We calculated the defect formation energy and density of states near the Fermi level of 8 point defects in crystals that contain tellurium. The calculations used r2SCAN+D3(BJ) and were run in GPAW 26.7.0.

\begin{tabular}{lrrrr}
\hline
crystal & crystal structure & defect & defect formation energy (eV) & DOS within 0.4 eV of the Fermi level (states/eV per atom) \\
\hline
TiMoTe2S2 & P-6m2 & Te-on-Ti antisite, cell of 24 atoms & 4.9 & 0.456 \\
TiSnTe2Se2 & Pm & Se vacancy (next to 2 Sn and 1 Ti), cell of 23 atoms & 1.5 & 0.395 \\
HfSiTe & P4/nmm & Hf vacancy, cell of 23 atoms & 4.7 & 0.344 \\
PtTeSe & P-3m1 & Se vacancy, cell of 23 atoms & 1.7 & 0.339 \\
Hf2TeSe2S & P3m1 & Hf interstitial, cell of 25 atoms & -0.9 & 0.288 \\
TiMoTe2Se2 & P3m1 & Te-on-Ti antisite, cell of 24 atoms & 4.1 & 0.283 \\
Pt3TeSe4S & Cm & Te-on-Pt antisite (next to 2 S and 4 Se), cell of 27 atoms & 1.7 & 0.249 \\
ZrHfTeSe3 & P3m1 & Hf vacancy, cell of 23 atoms & 5.3 & 0.194 \\
\hline
\end{tabular}

The highest defect formation energy belongs to the Hf vacancy in ZrHfTeSe3, at 5.3 eV. The lowest belongs to the Hf interstitial in Hf2TeSe2S, at -0.9 eV. Here the defect formation energy and the density of states near the Fermi level seem unrelated. Neither tracks the other in a clear way.

All defects here are neutral. The energies refer to exchange of atoms with the pure elements.